Table of band gaps for crystals of three elements

The following 6 crystals of three elements were calculated with HSE06@PBE. The program was GPAW. The table shows their band gaps. A prior relaxation with r2SCAN provided the crystal structures. Unlike the other columns, the mean atomic mass requires no calculation. The formula determines it.

```
crystal,structure,mean atomic mass (u),band gap (eV)
HfSi3O8,P3m1,33,6.2
Al3GaO6,Cm,25,5.7
LiSbO3,R-3,35,4.9
MgZn5O6,P3m1,37,2.8
NbBiO4,Cmmm,61,2.8
SrSn6N8,Imm2,61,2.6
```

The band gap reaches its maximum for HfSi3O8 and its minimum for SrSn6N8. The two values are 6.2 eV and 2.6 eV. The band gap and the mean atomic mass tend to move in opposite directions. Where the band gap is larger, the mean atomic mass is mostly lower. HfSi3O8 is an exception. Its band gap is larger than that of Al3GaO6 (6.2 eV against 5.7 eV). Yet its mean atomic mass, 33 u, is higher than that of Al3GaO6, 25 u.